Films that contain titanium: density of states near the Fermi level and work function

The table below lists density of states near the Fermi level and work function for 6 films that contain titanium. All values were calculated at the BLYP level with SIESTA. The calculations were performed on structures previously relaxed with PBE.

\begin{tabular}{lrrrr}
\hline
crystal & crystal structure & film & DOS within 0.2 eV of the Fermi level (states/eV per atom) & work function (eV) \\
\hline
TiNiSiGe(100) & Pmn2\_1 & 7.7 Å & 0.56 & 3.80 \\
YTiSi(100) & P4/nmm & 6.1 Å & 1.17 & 2.64 \\
TiSi2(001) & Cmcm & 3.6 Å & 0.76 & 3.74 \\
TiCu(11-20) & WC type & 5.4 Å & 1.33 & 2.56 \\
TiVSi4(010) & Amm2 & 7.0 Å & 0.54 & 3.92 \\
HfTiN(100) & Pmn2\_1 & 6.3 Å & 0.97 & 2.39 \\
\hline
\end{tabular}

Crystals with a higher density of states near the Fermi level tend to have a smaller work function, though not in every case. YTiSi(100) and HfTiN(100) do not follow this tendency. YTiSi(100) has the higher density of states near the Fermi level (1.17 states/eV per atom against 0.97 states/eV per atom), but its work function (2.64 eV) is larger than that of HfTiN(100) (2.39 eV). The work function ranges from 2.39 eV for HfTiN(100) to 3.92 eV for TiVSi4(010).